**Young's modulus, formation energy and longitudinal speed of sound in a set of crystals that contain calcium**

Listed below are 9 crystals that contain calcium together with their Young's modulus, formation energy and longitudinal speed of sound, each obtained from a PBE calculation in VASP.

```json
[
  {"crystal": "BaCaHf2O6 (P4/mmm)", "Young's modulus (GPa)": 230.5, "formation energy (eV/atom)": -3.3172, "longitudinal speed of sound (km/s)": 6.22},
  {"crystal": "CaHfO3 (cubic perovskite)", "Young's modulus (GPa)": 236.7, "formation energy (eV/atom)": -3.2636, "longitudinal speed of sound (km/s)": 6.74},
  {"crystal": "Ca4Al6SO12 (I-43m)", "Young's modulus (GPa)": 82.9, "formation energy (eV/atom)": -3.0061, "longitudinal speed of sound (km/s)": 7.34},
  {"crystal": "CaSiO3 (cubic perovskite)", "Young's modulus (GPa)": 364.3, "formation energy (eV/atom)": -2.7957, "longitudinal speed of sound (km/s)": 10.05},
  {"crystal": "CaTiSeO2 (P3m1)", "Young's modulus (GPa)": 102.5, "formation energy (eV/atom)": -2.4443, "longitudinal speed of sound (km/s)": 5.91},
  {"crystal": "BaCaSn2O6 (Fm-3m)", "Young's modulus (GPa)": 217.7, "formation energy (eV/atom)": -2.1250, "longitudinal speed of sound (km/s)": 6.53},
  {"crystal": "CaLu2S4 (spinel)", "Young's modulus (GPa)": 43.5, "formation energy (eV/atom)": -2.0633, "longitudinal speed of sound (km/s)": 4.16},
  {"crystal": "CsCaIBr2 (P4/mmm)", "Young's modulus (GPa)": 24.2, "formation energy (eV/atom)": -1.9531, "longitudinal speed of sound (km/s)": 2.88},
  {"crystal": "CaCdPCl (Pmm2)", "Young's modulus (GPa)": 55.8, "formation energy (eV/atom)": -0.9884, "longitudinal speed of sound (km/s)": 4.31}
]
```

The formation energy ranges from −3.3172 eV/atom for BaCaHf2O6 up to −0.9884 eV/atom for CaCdPCl. Crystals with a higher formation energy tend, on the whole, to have a lower Young's modulus. One departure from the trend involves CaSiO3 and BaCaHf2O6. The formation energy is −2.7957 eV/atom for CaSiO3 and −3.3172 eV/atom for BaCaHf2O6, whereas the Young's modulus is 364.3 GPa and 230.5 GPa respectively, so the Young's modulus of CaSiO3 is higher despite its higher formation energy. BaCaSn2O6 and Ca4Al6SO12 also run against the tendency, in that the higher formation energy belongs to BaCaSn2O6 (−2.1250 eV/atom, against −3.0061 eV/atom for Ca4Al6SO12), while the Young's modulus of BaCaSn2O6, 217.7 GPa, is higher than the 82.9 GPa found for Ca4Al6SO12. If the table is divided according to whether the crystals contain oxygen, the 6 that do have a mean formation energy of −2.8253 eV/atom and the rest −1.6683 eV/atom. Calculations of this kind do not show whether all of these crystals can be made, and some exist only on paper.